Crystals of space group P3m1 that contain oxygen: calculated minimum optical phonon frequency, band gap and lattice parameter a

We report the minimum optical phonon frequency, band gap and lattice parameter a of 8 crystals of space group P3m1 that contain oxygen. Every value results from a calculation with PBEsol in Quantum ESPRESSO.

<table>
<tr><th>crystal</th><th>min. optical phonon at Γ (cm⁻¹)</th><th>band gap (eV)</th><th>a (Å)</th></tr>
<tr><td>YAlO3</td><td>139.20</td><td>2.839</td><td>3.3165</td></tr>
<tr><td>LaScO3</td><td>132.81</td><td>3.544</td><td>3.6797</td></tr>
<tr><td>YInO3</td><td>109.68</td><td>2.005</td><td>3.5479</td></tr>
<tr><td>ScGa2InO6</td><td>78.03</td><td>2.006</td><td>3.3087</td></tr>
<tr><td>CaMgZnO3</td><td>58.71</td><td>1.821</td><td>3.3611</td></tr>
<tr><td>CaZn2O3</td><td>54.12</td><td>1.209</td><td>3.3561</td></tr>
<tr><td>MgHgO2</td><td>41.20</td><td>0.000</td><td>3.3709</td></tr>
<tr><td>MgZnCd2O4</td><td>37.11</td><td>0.310</td><td>3.3920</td></tr>
</table>

- With 139.20 cm⁻¹, YAlO3 reaches the highest minimum optical phonon frequency of the set. MgZnCd2O4 marks the other end with 37.11 cm⁻¹.
- The minimum optical phonon frequency and the band gap follow a common trend: where the minimum optical phonon frequency is higher, the band gap is usually larger too.
- The trend does not hold for YAlO3 and LaScO3. Although the minimum optical phonon frequency of YAlO3 is higher (139.20 cm⁻¹ against 132.81 cm⁻¹), its band gap is smaller (2.839 eV against 3.544 eV).
- Averaged over the 3 crystals that contain magnesium, the minimum optical phonon frequency is 45.67 cm⁻¹. The other crystals give a mean of 102.77 cm⁻¹.